Results for crystals of space group Pbam that contain carbon: lattice parameter c and volume per atom

In the table that follows, 15 crystals of space group Pbam that contain carbon are listed together with their lattice parameter c and volume per atom. These values were not measured but calculated, with PBE in VASP 6.6.1. Measured volumes are usually slightly smaller than those from PBE, so the calculated densities tended to be slightly too low.

```
crystal,c (Å),volume per atom (Å³)
Zn2Ni2RhC2,2.82,11.91
Sc2Cr5C4,2.96,9.91
Sc2Cr5B2C2,2.96,10.27
DyVC4,3.02,9.48
PrMnB3C,3.63,10.07
YVB3C,3.59,9.64
PrCoB3C,3.71,10.19
Li2Mn3C2,2.68,9.09
HoMnB3C,3.46,9.13
Y2CrB6C4,3.75,9.30
LuFeB3C,3.39,8.76
Li2Ni2RhC2,2.73,9.67
LuCrB3C,3.49,9.03
V2MnC2,3.07,8.83
DyMnC4,3.30,9.22
```

Between the volume per atom and the lattice parameter c, no clear relation could be made out for these crystals. Splitting the table into the 8 crystals that contain boron and the rest gave mean values of the lattice parameter c of 3.50 Å and 2.94 Å, respectively. Of all the crystals listed, Y2CrB6C4 had the largest lattice parameter c and Li2Mn3C2 the smallest.